**Minimum optical phonon frequency and density of crystals that contain indium**

Using PET-OMat-S+D3(BJ) as implemented in UPET 0.3.1, we obtain the minimum optical phonon frequency and density of 17 crystals that contain indium, shown in the table.

| crystal | min. optical phonon at Γ (cm⁻¹) | density (g/cm³) |
|---|---|---|
| ScAlInN3 (C2/m) | 122.0 | 5.92 |
| YScIn2N4 (P4mm) | 102.4 | 6.79 |
| ScAlIn2N4 (R3m) | 101.6 | 6.62 |
| AlInP2 (R3m) | 68.0 | 3.72 |
| Ga2InP3 (C222) | 66.8 | 4.39 |
| Al2InAs2P (I-4m2) | 58.9 | 4.11 |
| Ga3InAs4 (P-43m) | 44.5 | 5.32 |
| Ga2In2Se3S (Cm) | 41.5 | 5.08 |
| GaIn3Se4 (Cm) | 35.5 | 5.39 |
| Ga5InBi3As3 (P3m1) | 20.0 | 6.39 |
| GaInTe2 (P6_3mc) | 18.8 | 5.61 |
| In8Te3Se3S2 (P3m1) | 11.4 | 5.40 |
| In8Se5S3 (P3m1) | -30.8 | 5.21 |
| InCuF4 (C2/m) | -42.8 | 4.89 |
| Sc6AlInN8 (C2/m) | -64.2 | 4.90 |
| ScAl2InN4 (P4/mmm) | -90.1 | 5.41 |
| InBAsN (P-6m2) | -100.3 | 4.81 |

Across the table, the density does not follow the minimum optical phonon frequency in any clear way. With 122.0 cm⁻¹, ScAlInN3 tops the table in minimum optical phonon frequency, and InBAsN comes last with -100.3 cm⁻¹. Negative entries in the table denote imaginary phonon frequencies, which show that the structure is not stable in this form.